Below are 9 films that contain mercury. The surface energy and mean nearest-neighbour distance in the table come from MACE-MPA-0 calculations run in MACE 0.3.16.

```
crystal               crystal structure    film  surface energy (J/m²)  mean nearest-neighbour distance (Å)
Zn2Hg3Te3Se2(11-20)                 R3m   8.9 Å                  0.073                               2.6305
HgZnTe2(11-20)                      R3m   4.4 Å                  0.098                               2.6718
HgCdSe2(11-20)                     P3m1   4.4 Å                  0.135                               2.6209
MgHg2Te3(100)                     I-4m2   9.2 Å                  0.145                               2.8032
ZnCdHg2S4(010)                       Cm   4.1 Å                  0.175                               2.4004
Zn2CdHg3Se3S3(10-10)               P31m  12.4 Å                  0.179                               2.4560
Na4HgP2(11-20)                     R-3m  12.4 Å                  0.426                               2.6649
Na2HgO2(100)                     I4/mmm   6.9 Å                  0.468                               2.0859
Mg2ZnHgO4(010)                     Amm2  12.0 Å                  0.692                               1.9950
```

Of all entries, Mg2ZnHgO4(010) has the highest surface energy (0.692 J/m²), while the surface energy of Zn2Hg3Te3Se2(11-20) is lowest (0.073 J/m²). There is a tendency for the surface energy to be lower where the mean nearest-neighbour distance is larger. Compare MgHg2Te3(100) with Zn2Hg3Te3Se2(11-20): at 2.8032 Å against 2.6305 Å, the mean nearest-neighbour distance of MgHg2Te3(100) is larger, while its surface energy of 0.145 J/m² is higher than the 0.073 J/m² of Zn2Hg3Te3Se2(11-20). Compare HgZnTe2(11-20) and Na4HgP2(11-20): almost equal in mean nearest-neighbour distance (2.6718 Å vs. 2.6649 Å), yet the surface energy differs clearly (0.098 J/m² vs. 0.426 J/m²). Split the table into the 3 crystals that contain tellurium and the others: the mean surface energy is 0.105 J/m² for the first group and 0.346 J/m² for the second.